### Point defects in crystals that contain indium and their substitution energy, distance to the site's neighbours and change in volume per atom

We calculated the substitution energy, distance to the site's neighbours and change in volume per atom of 12 point defects in crystals that contain indium with PET-OMat-S+D3(BJ). The runs were done in UPET 0.3.1. The table shows the results.

```
crystal      crystal structure                      defect  substitution energy (eV)  mean distance to neighbours (Å)  change in volume (%)
InCdAgSe3                   Cm  Al-doped, cell of 36 atoms                     −0.43                             2.43                  −1.0
ScInSi2O7                   C2  Zn-doped, cell of 44 atoms                      1.80                             2.17                  −0.6
InAs               zinc blende   S-doped, cell of 32 atoms                     −0.72                             2.67                  −0.1
MgIn2S4               I4_1/amd  Sn-doped, cell of 28 atoms                      0.83                             2.65                   0.4
Ga2In2TeSe3               P3m1  Cd-doped, cell of 32 atoms                      0.37                             2.69                   0.5
In2SeS                      Pm  As-doped, cell of 32 atoms                      1.59                             2.61                   0.6
InCuO2                P6_3/mmc  Cd-doped, cell of 32 atoms                      1.69                             2.29                   0.7
GaInCu2S4                  I-4  Mn-doped, cell of 32 atoms                      0.05                             2.37                   1.2
In4Se3S                   P3m1  Br-doped, cell of 32 atoms                      0.29                             2.84                   1.7
CuInS2                   I-42d  Ag-doped, cell of 32 atoms                      0.34                             2.50                   1.8
Li2AlInSe4                 I-4  Hg-doped, cell of 32 atoms                      2.72                             2.65                   1.9
InBP2                    P-4m2  Ge-doped, cell of 32 atoms                     −0.26                             2.44                   3.7
```

There is no clear link between the substitution energy and the distance to the site's neighbours here.

The defects are neutral. Their energies are for atoms exchanged with the pure elements.